# Band gap and ionisation energy of sheets that contain sulfur

We ran PBEsol calculations in GPAW for 7 sheets that contain sulfur. The table shows the resulting band gap and ionisation energy. The structures used here come from an earlier relaxation with PBE+D3(BJ), which is another method.

```
crystal           form  band gap (eV)  ionisation energy (eV)
ScBiS3    single layer          2.045                     6.5
MoS2      single layer          1.780                     6.0
WMoSe2S2  single layer          1.723                     5.5
PtSnS4        3 layers          1.016                     6.0
MoSeS         2 layers          0.843                     4.6
Hf2Se3S   single layer          0.389                     5.6
Pt2Se3S   single layer          0.180                     4.8
```

The ionisation energy is highest for ScBiS3 (6.5 eV) and lowest for MoSeS (4.6 eV). As a rule, a higher ionisation energy comes with a larger band gap. There may be exceptions.

Not all crystals follow it. PtSnS4 has a higher ionisation energy than WMoSe2S2, 6.0 eV versus 5.5 eV. Its band gap, however, is smaller: 1.016 eV versus 1.723 eV. Take the 4 crystals that contain selenium. On average, their ionisation energy is 5.1 eV. The other crystals average 6.2 eV.